## Crystals that contain indium: band gaps

Band gaps were calculated for 9 crystals that contain indium with PBE0 in PySCF 2.15.1 and are collected below. Crystal structures were relaxed with PBE before these calculations. The mean atomic mass needs no calculation and is given from the formula.

```
crystal    structure  mean atomic mass (u)  band gap (eV)
InB3N4         P-43m                  25.4          5.437
InAlN2          P3m1                  42.5          2.615
Ga3InN4        P-43m                  47.5          2.565
KInSe2         I-42d                  78.0          2.782
AlGaInSb3       P3m1                  96.1          0.000
InAlSb2        P-4m2                  96.3          1.567
InBr       CsCl type                  97.4          2.355
GaInSb2        P-4m2                 107.0          0.000
In2CdTe4         I-4                 121.8          2.030
```

The mean atomic mass of AlGaInSb3 (96.1 u) is close to that of InBr (97.4 u), but their band gap values are 0.000 eV and 2.355 eV. In most rows a higher mean atomic mass goes with a smaller band gap. In2CdTe4 and AlGaInSb3 go against the trend. Mean atomic mass: 121.8 u and 96.1 u. Band gap: 2.030 eV and 0.000 eV, so the band gap of In2CdTe4 is larger.